## Formation energy and volume per atom for a set of crystals that contain tin

The table lists the formation energy and volume per atom of 12 crystals that contain tin, calculated with r2SCAN in GPAW.

```
crystal             formation energy (eV/atom)  volume per atom (Å³)
Ca2TiSnO6 (P4/mmm)                       -2.84                 12.21
Si6GeSnO16 (C2/m)                        -2.50                  8.52
BaSn2PbO6 (Amm2)                         -2.01                 13.88
Zr2SnC (P6_3/mmc)                        -0.92                 18.02
YAgSn (P6_3mc)                           -0.69                 23.76
YTaNi2Sn2 (R3m)                          -0.54                 19.40
In2CdSnP4 (I-42m)                        -0.29                 25.54
CuAu2Sn3 (C2/m)                          -0.10                 21.54
GeSn7 (Cm)                                0.04                 33.48
Si5Ge6Sn (Pm)                             0.05                 22.51
Si5Sn7 (Pm)                               0.15                 28.02
Si5Sn3 (Pmm2)                             0.15                 25.13
```

There is a tendency for a larger volume per atom to go with a higher formation energy. The trend does not hold everywhere. Compared with Si5Ge6Sn, In2CdSnP4 has a larger volume per atom (25.54 Å³ against 22.51 Å³), but its formation energy is lower (-0.29 eV/atom against 0.05 eV/atom). The volume per atom ranges from 8.52 Å³ for Si6GeSnO16 to 33.48 Å³ for GeSn7. Grouping the table shows a mean volume per atom of 11.54 Å³ among the 3 crystals that contain oxygen and of 24.16 Å³ among the remainder.